I ran rVV10 calculations in VASP for 18 crystals of space group P3m1, and the table collects the resulting mean nearest-neighbour distance and density. The mean atomic mass column comes from the chemical formula alone, not from the calculations.

<table>
<tr><th>crystal</th><th>mean atomic mass (u)</th><th>mean nearest-neighbour distance (Å)</th><th>density (g/cm³)</th></tr>
<tr><td>Zr2Te3Se</td><td>107.4</td><td>2.887</td><td>5.848</td></tr>
<tr><td>ReW3TeS7</td><td>90.8</td><td>2.470</td><td>7.792</td></tr>
<tr><td>HgPbSe2</td><td>141.4</td><td>2.791</td><td>6.594</td></tr>
<tr><td>TaW3Se2S6</td><td>90.2</td><td>2.481</td><td>7.614</td></tr>
<tr><td>Sn4TeS7</td><td>68.9</td><td>2.705</td><td>4.686</td></tr>
<tr><td>SiSeS</td><td>46.4</td><td>2.414</td><td>3.762</td></tr>
<tr><td>Bi2TeSe</td><td>156.1</td><td>3.089</td><td>7.674</td></tr>
<tr><td>ZrSi3Ge2C2</td><td>43.1</td><td>2.137</td><td>4.564</td></tr>
<tr><td>Ga4TeSeS2</td><td>68.7</td><td>2.481</td><td>4.481</td></tr>
<tr><td>Pt4Se3SO4</td><td>92.8</td><td>2.297</td><td>9.867</td></tr>
<tr><td>WMo3Te6Se2</td><td>116.3</td><td>2.710</td><td>7.611</td></tr>
<tr><td>AlB2As3</td><td>45.6</td><td>2.219</td><td>4.204</td></tr>
<tr><td>VRe3Se2S6</td><td>80.0</td><td>2.437</td><td>6.999</td></tr>
<tr><td>WMoTe2Se2</td><td>115.5</td><td>2.664</td><td>7.976</td></tr>
<tr><td>ZrHfNb2N4</td><td>63.9</td><td>2.255</td><td>9.079</td></tr>
<tr><td>GePb4C3</td><td>117.2</td><td>2.408</td><td>8.478</td></tr>
<tr><td>Si3SnPbC3</td><td>55.8</td><td>2.083</td><td>5.913</td></tr>
<tr><td>GeSn5C4</td><td>71.4</td><td>2.275</td><td>6.208</td></tr>
</table>

On the whole, the mean nearest-neighbour distance rises along with the mean atomic mass: where the mean atomic mass is higher, the mean nearest-neighbour distance is usually larger too. GePb4C3 goes against this. Its mean atomic mass is higher than that of Sn4TeS7 (117.2 u against 68.9 u), yet its mean nearest-neighbour distance is smaller (2.408 Å against 2.705 Å). Looking at the mean nearest-neighbour distance, the range runs from 2.083 Å for Si3SnPbC3 up to 3.089 Å for Bi2TeSe.